Calculations with PET-OMat-S+D3(BJ) in UPET gave the Poisson's ratio and volume per atom of 12 crystals of space group P4/mmm, which the table reports. The mean atomic mass requires no calculation. It is fixed by the formula.

| crystal | mean atomic mass (u) | Poisson's ratio | volume per atom (Å³) |
|---|---|---|---|
| Mg3ZnO4 | 25.29 | 0.232 | 9.51 |
| Sc2AlGaN4 | 30.33 | 0.203 | 10.25 |
| ScAl2InN4 | 33.72 | 0.215 | 10.35 |
| Sc2AlInN4 | 35.97 | 0.211 | 11.02 |
| Sc5InN6 | 35.30 | 0.210 | 11.49 |
| YSc2AlN4 | 32.73 | 0.196 | 11.54 |
| YSc5N6 | 33.14 | 0.188 | 11.80 |
| SrCaH4 | 21.96 | 0.179 | 14.56 |
| K2NiCl4 | 39.81 | 0.226 | 27.80 |
| KAgBr2 | 76.69 | 0.329 | 28.66 |
| K4SeS | 44.57 | 0.321 | 34.83 |
| CsNaPb2Cl6 | 78.30 | 0.286 | 37.01 |

In the table, the Poisson's ratio of KAgBr2 (0.329) is the highest, and that of SrCaH4 (0.179) the lowest. The mean atomic mass and the Poisson's ratio tend to rise together: where the mean atomic mass is higher, the Poisson's ratio is mostly higher as well. Sc5InN6 and Mg3ZnO4 depart from this tendency. The mean atomic mass of Sc5InN6 is higher (35.30 u against 25.29 u), but its Poisson's ratio is lower (0.210 against 0.232).